Films that contain silicon: band gap and ionisation energy

Data: band gap and ionisation energy of 11 films that contain silicon, each value calculated in GPAW with HSE06@PBE. The structures used here are those relaxed with PBEsol.

```
crystal        crystal structure              film  band gap (eV)  ionisation energy (eV)
SiO2(110)                 C222_1             4.3 Å           7.41                    9.73
Y2HfSiO7(010)                 Cm             9.2 Å           5.50                    6.98
SiGeN2O(001)                P2_1            19.2 Å           4.27                    7.47
Si3N4(0001)               P6_3/m             5.8 Å           3.73                    7.07
MgSiP2(010)               Pna2_1             4.0 Å           2.41                    6.41
Si5Sn(100)                 I-4m2   4.0 Å, H-capped           2.23                    5.11
HfSiC2(11-20)                R3m             9.9 Å           1.50                    4.14
Si2Ge3Sn(010)               Imm2  12.1 Å, H-capped           1.17                    4.47
SiGe7(110)                  C2/m  13.0 Å, H-capped           1.14                    4.73
ZrSiC2(11-20)             P6_3mc             8.4 Å           0.83                    3.62
SrCaSi(010)                 Pnma             9.8 Å           0.69                    3.03
```

In the table, SiO2(110) has the largest band gap, at 7.41 eV, and SrCaSi(010) has the smallest band gap, at 0.69 eV. Crystals with a higher ionisation energy mostly have a larger band gap as well. An exception: SiGe7(110), with a higher ionisation energy than HfSiC2(11-20) (4.73 eV against 4.14 eV), has a band gap of 1.14 eV, which is smaller than the 1.50 eV of HfSiC2(11-20).